### Elastic constant C11, elastic constant C44 and longitudinal speed of sound for a set of crystals that contain zinc

In the table below, 12 crystals that contain zinc are listed together with their elastic constant C11, elastic constant C44 and longitudinal speed of sound, which were calculated with PET-MAD-S 1.6 using UPET.

```
crystal         structure  C11 (GPa)  C44 (GPa)  longitudinal speed of sound (km/s)
HfZnO3                R3c      315.9         82                                5.87
ZnIn2O4            spinel      216.0         74                                5.93
Ti3Zn2W            P4/mmm      170.8         67                                4.81
Zn4TeO7             F-43m      159.5         57                                5.91
Zn2TeSe              R-3m      112.2         35                                4.13
ZnTe            rock salt      103.3         29                                3.79
Mg3Zn3Se2S4            R3       96.3         20                                5.19
Zn3Te2Se            I-4m2       90.5         36                                3.93
MgZn3Te2Se2          P3m1       77.0         18                                3.94
MgZnTe2               R3m       67.1         14                                3.70
Zn2Sn        antifluorite       65.6         17                                3.35
Zn3CdTe4            P-43m       61.5         27                                3.55
```

The elastic constant C44 ranges from 14 GPa for MgZnTe2 to 82 GPa for HfZnO3. For most entries, a higher elastic constant C11 is accompanied by a higher elastic constant C44. ZnTe and Zn3Te2Se run against this tendency. Although ZnTe has the higher elastic constant C11 (103.3 GPa, compared with 90.5 GPa for Zn3Te2Se), its elastic constant C44 of 29 GPa is lower than the 36 GPa of Zn3Te2Se. A mean elastic constant C44 of 71 GPa is found for the 3 crystals that contain oxygen, compared with 29 GPa for the rest.